### Density and volume per atom for a set of crystals of space group I4/mmm

This table summarises the density and volume per atom of 10 crystals of space group I4/mmm. The values are not measured but were calculated with LDA in VASP 6.6.1. Of the quantities listed, only the mean atomic mass is independent of the calculations, since it is fixed by the formula.

\begin{tabular}{lrrr}
\hline
crystal & mean atomic mass (u) & density (g/cm³) & volume per atom (Å³) \\
\hline
LaPd2 & 117 & 8.9 & 21.8 \\
Ba2IrO4 & 76 & 8.5 & 14.8 \\
SrMg3 & 40 & 2.6 & 26.1 \\
Al2Ru & 52 & 6.4 & 13.4 \\
Na & 23 & 1.1 & 33.3 \\
WB2 & 68 & 12.4 & 9.2 \\
MnAu2 & 150 & 16.1 & 15.5 \\
Be3Ru & 32 & 5.9 & 9.1 \\
Ti3O4 & 30 & 5.2 & 9.5 \\
BaO2 & 56 & 5.9 & 15.8 \\
\hline
\end{tabular}

The mean atomic mass and the density rise together in most cases, though not in every pair of crystals. LaPd2 departs from this tendency. Its mean atomic mass is higher than that of WB2 (117 u against 68 u), yet its density is lower (8.9 g/cm³ against 12.4 g/cm³). LaPd2 has the heavier atoms yet the lower density. This is explained by its volume per atom, 21.8 Å³ as opposed to 9.2 Å³ for WB2, since density is simply the mean atomic mass over the volume per atom.

With LDA, volumes usually come out slightly smaller than measured. The densities are therefore slightly overestimated.